## Table of mean nearest-neighbour distance and density of states near the Fermi level for crystals that contain germanium

The 9 crystals that contain germanium in the table come with their mean nearest-neighbour distance and density of states near the Fermi level. These are GFN1-xTB results from tblite.

| crystal | mean nearest-neighbour distance (Å) | DOS within 0.2 eV of the Fermi level (states/eV per atom) |
|---|---|---|
| NbSi3Ge2C2 (Cm) | 2.10 | 0.80 |
| Ge3SnC4 (P3m1) | 1.95 | 0.47 |
| SiGe2C (Pmm2) | 2.20 | 0.30 |
| Si4GeC3 (Pmm2) | 1.98 | 0.14 |
| Ge7C (P3m1) | 2.33 | 0.12 |
| GeC (Pmma) | 1.97 | 0.12 |
| Ge9Pb (R3m) | 2.52 | 0.08 |
| Si5Ge2C (R3m) | 2.26 | 0.08 |
| Ge7Sn (Cm) | 2.50 | 0.02 |

On the whole, the mean nearest-neighbour distance is smaller in crystals whose density of states near the Fermi level is higher. The tendency does not hold for SiGe2C compared with GeC. SiGe2C has the higher density of states near the Fermi level, 0.30 states/eV per atom against 0.12 states/eV per atom. Its mean nearest-neighbour distance of 2.20 Å is still larger than the 1.97 Å of GeC. Of all entries, NbSi3Ge2C2 has the highest density of states near the Fermi level, 0.80 states/eV per atom. Ge7Sn has the lowest one, 0.02 states/eV per atom.